Calculations with LDA in VASP gave volume per atom and density for 9 crystals that contain boron, as tabulated below. The mean atomic mass is not a calculated result. It follows from the formula.

| crystal | structure | volume per atom (Å³) | mean atomic mass (u) | density (g/cm³) |
|---|---|---|---|---|
| CaBeBC | P3m1 | 11.5 | 17.98 | 2.60 |
| BN | P4_2/mnm | 6.0 | 12.41 | 3.42 |
| BN | wurtzite | 5.8 | 12.41 | 3.57 |
| BN | P6_3mc | 5.8 | 12.41 | 3.58 |
| B6As | R-3m | 9.0 | 19.97 | 3.69 |
| LaB6 | Pm-3m | 9.8 | 29.11 | 4.91 |
| ScCo3B2 | P6/mmm | 9.7 | 40.56 | 6.97 |
| NbB2 | P6/mmm | 8.9 | 38.18 | 7.09 |
| HfB | zinc blende | 17.0 | 94.65 | 9.24 |

The table shows a tendency for mean atomic mass to be higher where volume per atom is larger. CaBeBC and NbB2 run against this tendency. CaBeBC has the larger volume per atom, 11.5 Å³ against 8.9 Å³, yet its mean atomic mass is lower: 17.98 u against 38.18 u. Of the crystals, 3 contain nitrogen. Their volume per atom averages 5.9 Å³, against 11.0 Å³ for the remainder.

With LDA, calculated volumes are usually a little too small, which makes the densities slightly too high.